## Calculated elastic constant C12, shear modulus and mean nearest-neighbour distance of crystals that contain sodium

The table below lists the elastic constant C12, shear modulus and mean nearest-neighbour distance of 15 crystals that contain sodium, all calculated with PET-OMat-S in UPET.

| crystal | structure | C12 (GPa) | shear modulus (GPa) | mean nearest-neighbour distance (Å) |
|---|---|---|---|---|
| Ba2NaLiP2 | P-62m | 33.27 | 12.17 | 3.04 |
| NaNbSe2 | P6_3/mmc | 54.27 | 37.70 | 2.72 |
| NaZn2AlTe4 | I-42m | 27.09 | 12.32 | 2.71 |
| NaFe2Sb2 | I4/mmm | 38.28 | 10.64 | 2.73 |
| NaLiGaH2 | I4mm | 15.13 | 18.23 | 1.91 |
| NaLiTaNbS6 | R3 | 33.01 | 15.17 | 2.43 |
| NaNbO3 | R3c | 64.98 | 43.82 | 2.02 |
| Na2Al2SiSb | P4mm | 20.72 | 13.84 | 2.82 |
| Na6MnCl8 | Fm-3m | 11.87 | 12.20 | 2.71 |
| NaVSO2 | P4/mmm | 85.43 | 74.71 | 2.15 |
| Na2MgMn3O8 | R-3m | 70.42 | 47.54 | 1.99 |
| NaRu3Si2 | P6/mmm | 115.28 | 54.32 | 2.56 |
| NaLiSe | half-Heusler | 16.14 | 9.96 | 2.81 |
| NaCuCl2 | P4/mmm | 28.38 | 14.19 | 2.67 |
| KNa2Sb | Heusler | 12.80 | 11.09 | 3.38 |

Of the crystals listed, NaVSO2 has the highest shear modulus, 74.71 GPa, and NaLiSe the lowest, 9.96 GPa. There is a general tendency in the table for the mean nearest-neighbour distance to be smaller when the shear modulus is higher.

NaRu3Si2 and NaLiGaH2 show that the rule can fail. The shear modulus is higher for NaRu3Si2 (54.32 GPa) than for NaLiGaH2 (18.23 GPa), whereas the mean nearest-neighbour distance is larger for NaRu3Si2 (2.56 Å) than for NaLiGaH2 (1.91 Å). Averaged over the 3 crystals that contain oxygen, the shear modulus is 55.36 GPa. For the remaining crystals the mean is 18.49 GPa.